### Crystals of two elements: mean nearest-neighbour distance and density

The table listed the mean nearest-neighbour distance and density of 9 crystals of two elements, calculated with PBE in the unnamed plane-wave code. The column of mean atomic masses was obtained from the formulas, not from the calculations.

```
crystal             mean nearest-neighbour distance (Å)  mean atomic mass (u)  density (g/cm³)
SnC7 (R3)                                         1.628                    25              5.3
Si3Ge5 (P3m1)                                     2.426                    56              4.2
CdS (P3m1)                                        2.566                    72              4.6
NiIr11 (P-6m2)                                    2.698                   181             21.0
HfAl2 (P6_3/mmc)                                  2.755                    77              7.4
VSn2 (Fddd)                                       2.797                    96              7.8
Na2Ga (I4/mcm)                                    3.053                    39              2.3
ZrHf (WC type)                                    3.165                   135              9.7
Mg3In (Cu3Au type)                                3.185                    47              3.4
```

The table showed a tendency for crystals of higher mean atomic mass to have a higher density. Not every crystal followed this tendency. Si3Ge5, with a mean atomic mass of 56 u, had a higher mean atomic mass than SnC7 (25 u), yet its density of 4.2 g/cm³ was lower than the 5.3 g/cm³ of SnC7. Si3Ge5 was the less dense of the two even though its atoms were heavier than those of SnC7. The reason was that they took up more room, with a volume per atom of 22.4 Å³ against 7.9 Å³.

With PBE, volumes usually come out slightly above measured values. The densities recorded here were therefore expected to be slightly too low.